The table lists the electron affinity and ionisation energy of 11 films with (0001) faces that contain germanium, calculated with PBE in VASP 6.6.1.

| crystal | crystal structure | film | electron affinity (eV) | ionisation energy (eV) |
|---|---|---|---|---|
| GeO2(0001) | P3_121 | 11.5 Å | 5.035 | 8.305 |
| Ge4F(0001) | – | 13 Å, H-capped, F at the surface | 7.041 | 7.062 |
| Ge3N4(0001) | P6_3/m | 4.7 Å | 5.774 | 6.110 |
| MgGeO3(0001) | R-3 | 13.9 Å | 2.162 | 5.775 |
| Ge15P2N18(0001) | – | 8 Å, P at the surface | 4.769 | 5.726 |
| Ge15As2N18(0001) | – | 8 Å, As at the surface | 4.590 | 5.506 |
| Ge15Sb2N18(0001) | – | 8 Å, Sb at the surface | 4.421 | 5.116 |
| GeSn(0001) | R-3m | 21.5 Å, H-capped | 4.602 | 4.622 |
| TiGe(0001) | P6_3/mmc | 7.6 Å | 4.415 | 4.593 |
| Ge(0001) | P6_3/mmc | 13.3 Å, H-capped | 4.288 | 4.397 |
| Ge4H(0001) | – | 13 Å, H-capped, H at the surface | 4.220 | 4.359 |

Crystals with a higher ionisation energy generally have a larger electron affinity as well, though not without exception. Compare MgGeO3(0001) and GeSn(0001): the ionisation energy is higher for MgGeO3(0001) (5.775 eV as opposed to 4.622 eV), yet the electron affinity of MgGeO3(0001) is smaller, at 2.162 eV against 4.602 eV.